### Mean nearest-neighbour distance, Young's modulus, elastic constant C12 and density for crystals of three elements

Using PET-MAD-S 1.6 as implemented in UPET, the mean nearest-neighbour distance, Young's modulus, elastic constant C12 and density were calculated for 16 crystals of three elements. The results are shown below.

| crystal | structure | mean nearest-neighbour distance (Å) | Young's modulus (GPa) | C12 (GPa) | density (g/cm³) |
|---|---|---|---|---|---|
| CuPdSn2 | R3 | 2.6359 | 66.2 | 93 | 8.7 |
| Hg4Te3Se | P-4m2 | 2.7931 | 30.1 | 23 | 7.7 |
| GaInBi2 | R-3m | 3.0124 | 43.3 | 30 | 8.8 |
| Ti2GaC | R-3m | 2.2875 | 240.0 | 69 | 5.4 |
| CdSnBi2 | I-42d | 2.9099 | 38.2 | 32 | 7.1 |
| Mg4CdS5 | R3m | 2.4598 | 52.0 | 49 | 2.6 |
| CdIrSi3 | I4mm | 2.5087 | 99.6 | 120 | 8.0 |
| Ru4SiGe3 | R3 | 2.4156 | 178.2 | 109 | 9.6 |
| Ta2NbC3 | P-3m1 | 2.2282 | 336.4 | 127 | 12.2 |
| MoSi3C4 | P3m1 | 1.8993 | 313.3 | 111 | 4.3 |
| In4Sb3P | P-4m2 | 2.7411 | 58.9 | 22 | 5.5 |
| YSc4N5 | R-3m | 2.2740 | 360.1 | 82 | 4.7 |
| GaIn2N3 | I-4m2 | 2.0645 | 180.2 | 59 | 6.7 |
| MgGeN2 | R3m | 1.8732 | 205.3 | 85 | 4.3 |
| Zn4Sb2S | P4/mmm | 2.6528 | 64.8 | 35 | 5.6 |
| Ga5AsN4 | I-4m2 | 2.0048 | 175.4 | 83 | 6.0 |

On the whole, a higher Young's modulus goes with a higher elastic constant C12 in this table. Not every pair follows this. Although YSc4N5 has a higher Young's modulus than CdIrSi3 (360.1 GPa against 99.6 GPa), its elastic constant C12 is lower (82 GPa against 120 GPa).

We see the same departure from the trend for Ti2GaC and CuPdSn2. Although Ti2GaC has a higher Young's modulus than CuPdSn2 (240.0 GPa versus 66.2 GPa), its elastic constant C12 (69 GPa) is lower than that of CuPdSn2 (93 GPa). The 3 crystals that contain silicon have a mean elastic constant C12 of 113 GPa. The others have a mean of 61 GPa. Ru4SiGe3 and GaIn2N3 have nearly the same Young's modulus (178.2 GPa and 180.2 GPa), but clearly different elastic constants C12 (109 GPa and 59 GPa). Looking down the elastic constant C12 column, the largest value belongs to Ta2NbC3 (127 GPa) and the smallest to In4Sb3P (22 GPa).